# Crystals that contain sulfur: density, minimum direct gap and mean nearest-neighbour distance

Calculations with PBEsol in GPAW 26.7.0 gave the density, minimum direct gap and mean nearest-neighbour distance of 10 crystals that contain sulfur. The table shows the results. The mean atomic mass is set by the formula of each crystal. The calculations do not affect it.

```
crystal    structure  mean atomic mass (u)  density (g/cm³)  minimum direct gap (eV)  mean nearest-neighbour distance (Å)
Li3NbS4        P-43m                 30.25            1.825                     3.06                                 2.36
KLuS2           R-3m                 69.55            4.826                     2.98                                 2.79
LiGaS2          P2_1                 35.20            2.878                     2.38                                 2.28
Li2CdGeS4     Pmn2_1                 40.90            3.218                     2.25                                 2.30
Cd2PbS3           Cc                 88.03            5.426                     1.97                                 2.55
MgZn3SeS3       P3m1                 49.45            3.942                     1.79                                 2.35
Zn2GaAgS4     Pmn2_1                 54.57            4.481                     1.51                                 2.33
NaGaTeS          R3m                 63.09            3.537                     0.80                                 2.42
FeTeS         Pmn2_1                 71.83            7.184                     0.49                                 2.33
HgPb2S3         P3m1                118.53            6.408                     0.47                                 2.67
```

In most cases, a larger minimum direct gap comes with a lower density. KLuS2 and NaGaTeS break the pattern. The minimum direct gap is 2.98 eV for KLuS2 and 0.80 eV for NaGaTeS. The density is 4.826 g/cm³ for KLuS2 and 3.537 g/cm³ for NaGaTeS, so that of KLuS2 is higher.

Some of these crystals exist only on paper. Calculations of this kind do not show which of them can be made.